# Computed work function and density of states near the Fermi level of films with (110) faces that contain tungsten

We calculate the work function and density of states near the Fermi level of 6 films with (110) faces that contain tungsten with LDA, using VASP, and collect the results below. The crystal structures come from an earlier relaxation with PBE.

\begin{tabular}{lrrrr}
\hline
crystal & crystal structure & film & work function (eV) & DOS within 0.2 eV of the Fermi level (states/eV per atom) \\
\hline
TiW2(110) & C2/m & 7.8 Å & 4.153 & 1.12 \\
WSi2(110) & I4/mmm & 11.4 Å & 4.575 & 0.51 \\
WMoSi2Ge2(110) & P4mm & 9.3 Å & 4.602 & 0.62 \\
W(110) & bcc & 4.5 Å & 4.819 & 0.98 \\
WMo(110) & CsCl type & 17.9 Å & 4.959 & 0.66 \\
V3W2(110) & – & 11 Å, W at the surface & 5.293 & 1.09 \\
\hline
\end{tabular}

The density of states near the Fermi level gives no useful indication of the work function here.